Calculations with r2SCAN in the unnamed code provide the density of states near the Fermi level and work function of 12 films with (11-20) faces that contain carbon, which are set out in the table below.

| crystal | crystal structure | film | DOS within 0.2 eV of the Fermi level (states/eV per atom) | work function (eV) |
|---|---|---|---|---|
| TiNbC(11-20) | P3m1 | 6.1 Å | 0.781 | 3.2 |
| Ti2GaC(11-20) | P6_3/mmc | 4.6 Å | 0.676 | 3.7 |
| TiV2C2(11-20) | R-3m | 10.3 Å | 0.560 | 3.5 |
| TaNbC(11-20) | P3m1 | 7.8 Å | 0.554 | 3.5 |
| ZrV2CN2(11-20) | P3m1 | 9.1 Å | 0.495 | 3.3 |
| ZrWC2(11-20) | – | 9 Å, W at the surface | 0.441 | 3.8 |
| HfNb2VC4(11-20) | R3m | 6.3 Å | 0.421 | 3.8 |
| MoSiC2(11-20) | P3m1 | 6.2 Å | 0.292 | 4.6 |
| HfTiCN(11-20) | R3m | 4.7 Å | 0.287 | 3.4 |
| TaSi2SnC2(11-20) | P3m1 | 9.3 Å | 0.244 | 4.5 |
| Si3C(11-20) | R3m | 9.9 Å | 0.207 | 4.9 |
| NbWSi2C4(11-20) | P3m1 | 4.7 Å | 0.197 | 4.3 |

On the whole, crystals with a larger work function tend to have a lower density of states near the Fermi level, although the tendency is not without exceptions. Ti2GaC(11-20) runs against this tendency: its work function of 3.7 eV is larger than that of ZrV2CN2(11-20) (3.3 eV), yet its density of states near the Fermi level, 0.676 states/eV per atom, is higher than the 0.495 states/eV per atom found for ZrV2CN2(11-20). Likewise, ZrWC2(11-20) has a larger work function than HfTiCN(11-20), with 3.8 eV as opposed to 3.4 eV, but its density of states near the Fermi level is higher: 0.441 states/eV per atom for ZrWC2(11-20) and 0.287 states/eV per atom for HfTiCN(11-20). Within this set, TiNbC(11-20) has the highest density of states near the Fermi level, at 0.781 states/eV per atom, whereas NbWSi2C4(11-20) has the lowest density of states near the Fermi level, at 0.197 states/eV per atom.